**Crystals that contain tungsten compared by density of states near the Fermi level and Fermi velocity**

For 10 crystals that contain tungsten, we calculated the density of states near the Fermi level and Fermi velocity with optB86b-vdW in VASP, and the results are listed in the table. The structures used here had already been relaxed with another method, PBE. The mean atomic mass follows from the formula of each crystal and was not calculated.

| crystal | structure | DOS within 0.2 eV of the Fermi level (states/eV per atom) | mean atomic mass (u) | mean Fermi velocity (×10⁵ m/s) |
|---|---|---|---|---|
| TaW2 | Fmmm | 0.453 | 183 | 7.5 |
| IrW | Pmma | 0.630 | 188 | 5.4 |
| WSiGe | I4mm | 0.168 | 95 | 4.8 |
| CoWSi2 | P4/mmm | 0.635 | 75 | 4.5 |
| WGe2 | I4/mmm | 0.292 | 110 | 4.5 |
| HfAlWC | R3m | 0.456 | 100 | 3.9 |
| TaAlWC | R3m | 0.750 | 101 | 3.8 |
| ZrWN2 | P-3m1 | 0.293 | 76 | 3.8 |
| TiAlWC | R3m | 0.607 | 68 | 3.2 |
| AlWN2 | P3m1 | 0.692 | 60 | 2.4 |

Of all the crystals listed, TaW2 has the highest Fermi velocity (7.5 ×10⁵ m/s) and AlWN2 the lowest (2.4 ×10⁵ m/s). A higher Fermi velocity usually goes with a higher mean atomic mass in this table. This is a tendency, and it has exceptions. CoWSi2 and TaAlWC run against this: CoWSi2 has the higher Fermi velocity (4.5 ×10⁵ m/s against 3.8 ×10⁵ m/s), yet its mean atomic mass is lower (75 u against 101 u).